We computed the maximum zone-centre phonon frequency without LO shift, Young's modulus and bulk modulus of 10 crystals that contain indium with PBEsol in GPAW 26.7.0. The values are listed below.

```
crystal                max. phonon at Γ, no LO shift (cm⁻¹)  Young's modulus (GPa)  bulk modulus (GPa)
InAgAu (half-Heusler)                                   143                   3.39                  89
InBi (zinc blende)                                      143                  38.47                  37
RbInSe2 (R-3m)                                          185                  50.18                  40
InSe (Pnnm)                                             225                  49.00                  33
CsInSe2 (I4/mcm)                                        225                  29.01                  21
HfInFeCo (F-43m)                                        233                 256.54                 184
Ga4InAs5 (I-4)                                          264                  96.22                  68
InP (zinc blende)                                       299                  84.51                  68
AlInS3 (R3c)                                            368                 103.49                  89
YScIn2N4 (P2/m)                                         594                 252.52                 185
```

Looking down the table, one sees that the Young's modulus mostly follows the bulk modulus: crystals with a higher bulk modulus usually have a higher Young's modulus. A comparison of InAgAu with RbInSe2 runs against this tendency: InAgAu has a higher bulk modulus (89 GPa against 40 GPa), and yet its Young's modulus, 3.39 GPa, is lower than the 50.18 GPa of RbInSe2. At the two ends of the range in bulk modulus are YScIn2N4, with 185 GPa, and CsInSe2, with 21 GPa.